**Calculated change in volume per atom, substitution energy, distance to the site's neighbours and maximum gap near the Fermi level of phosphorus-doped crystals**

Listed are 6 phosphorus-doped crystals together with their change in volume per atom, substitution energy, distance to the site's neighbours and maximum gap near the Fermi level. The values were calculated in GPAW 26.7.0 with PBE+D3(BJ).

```
crystal,crystal structure,defect,change in volume (%),substitution energy (eV),mean distance to neighbours (Å),max. gap near the Fermi level (eV)
WMoSe2S2,P3m1,"P-doped, cell of 36 atoms",-0.482,1.2,2.404,0.409
WSe2,P6_3/mmc,"P-doped, cell of 24 atoms",-1.297,1.1,2.412,0.545
W4TeS7,P3m1,"P-doped, cell of 36 atoms",-0.858,1.5,2.425,0.567
Hf2Se3S,P-3m1,"P-doped, cell of 36 atoms",-1.094,2.4,2.538,0.216
ZrHfS4,P-3m1,"P-doped, +1.5% biaxial strain in the (0001) plane, cell of 24 atoms",-1.354,2.8,2.575,0.313
SnSeS,P3m1,"P-doped, cell of 27 atoms",-2.714,1.8,2.630,0.353
```

With 2.630 Å, P-doped SnSeS shows the largest distance to the site's neighbours of the set, while P-doped WMoSe2S2, with 2.404 Å, shows the smallest. The distance to the site's neighbours and the change in volume per atom tend to move in opposite directions: where the distance to the site's neighbours is larger, the change in volume per atom is mostly smaller. An exception is P-doped W4TeS7 compared with P-doped WSe2: its distance to the site's neighbours is larger, 2.425 Å against 2.412 Å, yet its change in volume per atom, -0.858 %, is larger than the -1.297 % of P-doped WSe2.

The energies listed apply to neutral defects, where atoms are exchanged with the pure elements.